Tabulated band gap and electron affinity of films with (11-20) faces that contain phosphorus

For 14 films with (11-20) faces that contain phosphorus, the band gap and electron affinity were calculated with PBEsol in Quantum ESPRESSO 7.5. The results are given in the following table.

| crystal | crystal structure | film | band gap (eV) | electron affinity (eV) |
|---|---|---|---|---|
| Al3Ga2Sb4P(11-20) | R3m | 8.5 Å | 0.67 | 4.19 |
| AlGa2Sb2P(11-20) | P3m1 | 8.4 Å | 0.74 | 4.14 |
| AlGaAsP(11-20) | – | 8 Å, As at the surface | 0.98 | 4.26 |
| AlGaPN(11-20) | P3m1 | 8.6 Å | 1.06 | 3.93 |
| GaTlAsP(11-20) | R3m | 4.1 Å | 1.17 | 4.03 |
| GaAlP2(11-20) | – | 8 Å, P at the surface | 1.21 | 4.38 |
| Al2GaP3(11-20) | P3m1 | 7.7 Å | 1.24 | 4.41 |
| RbKZn2P2(11-20) | – | 8 Å, Rb at the surface | 1.31 | 2.15 |
| Al2GaInP4(11-20) | P3m1 | 9.8 Å | 1.50 | 4.01 |
| Al4GaSb3P2(11-20) | R3m | 4.2 Å | 1.52 | 3.81 |
| Al2GaAs2P(11-20) | P3m1 | 4.0 Å | 1.82 | 3.80 |
| Ga2AsP(11-20) | P3m1 | 3.9 Å | 1.83 | 3.83 |
| Al2In3P5(11-20) | R3m | 4.0 Å | 1.89 | 3.75 |
| AlP(11-20) | wurtzite | 3.9 Å | 2.14 | 3.87 |

The data indicate that electron affinity and band gap tend to move in opposite directions. A larger electron affinity is mostly accompanied by a smaller band gap. This does not hold for AlP(11-20) and RbKZn2P2(11-20). The electron affinity is 3.87 eV for AlP(11-20) and 2.15 eV for RbKZn2P2(11-20), whereas the band gap is 2.14 eV for AlP(11-20) and 1.31 eV for RbKZn2P2(11-20), so that the band gap of AlP(11-20) is larger. Another case of this kind is found in Al2GaP3(11-20) and AlGa2Sb2P(11-20). The electron affinity of Al2GaP3(11-20), 4.41 eV, is larger than that of AlGa2Sb2P(11-20), 4.14 eV. Nevertheless, the band gap of Al2GaP3(11-20) (1.24 eV) is larger than that of AlGa2Sb2P(11-20) (0.74 eV). Averaged over the 11 crystals that contain gallium, the electron affinity is 4.07 eV. For the others, the average is 3.26 eV.